## A table of formation energy and density of states near the Fermi level for crystals of space group C2/m

The 9 crystals of space group C2/m in the table were treated with PBEsol in VASP, and their formation energy and density of states near the Fermi level are given as calculated.

```
crystal,formation energy (eV/atom),DOS within 0.2 eV of the Fermi level (states/eV per atom)
Co4Ni,0.013,1.12
InCu2,0.051,0.25
HfNi4W,-0.276,0.49
TaW6,-0.061,0.38
Hf3Nb2N5,-1.702,0.31
AlGaSbAs,-0.002,0.34
MgIn2,-0.075,0.40
BiSbTe4,-0.062,0.57
SrYGa8,-0.417,0.33
```

No crystal in the table exceeds Co4Ni in density of states near the Fermi level, at 1.12 states/eV per atom, and none falls below InCu2, at 0.25 states/eV per atom. Ranked by density of states near the Fermi level, the crystals show no orderly sequence in formation energy.